# A data brief on crystals of four elements: elastic constant C13, Poisson's ratio and elastic constant C12

This brief collects calculated values of elastic constant C13, Poisson's ratio and elastic constant C12 for 16 crystals of four elements. All calculations were done with PBEsol in VASP.

```
crystal             C13 (GPa)  Poisson's ratio  C12 (GPa)
MgHgTeSe (P3m1)         30.93           0.3715         36
Cd4Te2SeS (R3m)         33.45           0.3607         37
YGaIn2O6 (P-6m2)       102.09           0.3606        162
ZnPb2Te2S (P-3m1)       43.67           0.3540         46
NbAlNiRu (P4mm)        186.66           0.3531        153
Al3GaAg4O8 (R-3m)       77.05           0.3405         89
NbPtIrRu (P4mm)        201.77           0.3190        132
AlCdSbSe (R3m)          32.32           0.3141         36
MgPbSeS (P-6m2)         40.95           0.3125         45
Zn5TeSeS3 (R3m)         40.23           0.3089         51
AlIn2SbP2 (P3m1)        35.06           0.3029         41
In4GeSb2Te (I-42m)      33.18           0.2969         34
AlGa3P3N (R3m)          54.35           0.2678         61
AlGaHgS4 (I-4)          34.17           0.2662         28
Y3Sc2InN6 (P-3m1)       94.60           0.2353        104
ZrHf2C2N (P3m1)        137.56           0.1968        125
```

The Poisson's ratio ranges from 0.1968 for ZrHf2C2N to 0.3715 for MgHgTeSe. Across these entries, the elastic constant C13 and the Poisson's ratio vary without an evident pattern between them. The 3 crystals that contain nitrogen have a mean Poisson's ratio of 0.2333, while the others have a mean of 0.3278.